Below are the distance to the site's neighbours, maximum gap near the Fermi level, maximum atomic spin moment and change in volume per atom of 9 point defects in crystals that contain tin. All values were calculated with PBE in the unnamed code.

\begin{tabular}{lrrrrrr}
\hline
crystal & crystal structure & defect & mean distance to neighbours (Å) & max. gap near the Fermi level (eV) & max. spin moment of an atom (μB) & change in volume (\%) \\
\hline
GeSnP4O14 & P1 & 12.5\% Si & 1.63 & 3.86 & 0.132 & 1.90 \\
CdSnF6 & R-3 & Sb-doped, +3\% biaxial strain in the (0001) plane, cell of 32 atoms & 2.04 & 2.84 & 0.140 & 0.93 \\
KSn2Cl5 & I4/mcm & 12.5\% In & 2.62 & 1.80 & 0.260 & 0.99 \\
Hf2TiSnO8 & P2 & As-doped, cell of 48 atoms & 2.60 & 0.81 & 0.269 & 1.94 \\
Cs2SnI3Br3 & Fmm2 & Te-doped, cell of 36 atoms & 2.83 & 0.23 & 0.369 & 0.44 \\
MgCdSn2O6 & R3 & Bi-doped, cell of 40 atoms & 2.25 & 0.74 & 0.126 & 1.90 \\
MgGeSnO5 & Amm2 & N-doped, cell of 48 atoms & 2.05 & 1.22 & 0.642 & 1.02 \\
Zn2SnO4 & spinel & 12.5\% N & 2.06 & 0.34 & 0.448 & 0.31 \\
BaSnP2O8 & C2/m & 25\% Si & 1.63 & 3.53 & 0.255 & 1.38 \\
\hline
\end{tabular}

As a tendency, crystals with a larger maximum gap near the Fermi level showed a smaller distance to the site's neighbours. A counterexample was KSn2Cl5 with 12.5% In compared with Zn2SnO4 with 12.5% N. Its maximum gap near the Fermi level of 1.80 eV exceeded the 0.34 eV of Zn2SnO4 with 12.5% N, but its distance to the site's neighbours of 2.62 Å was larger than the 2.06 Å of Zn2SnO4 with 12.5% N. For maximum gap near the Fermi level, the extremes were GeSnP4O14 with 12.5% Si at 3.86 eV and Te-doped Cs2SnI3Br3 at 0.23 eV.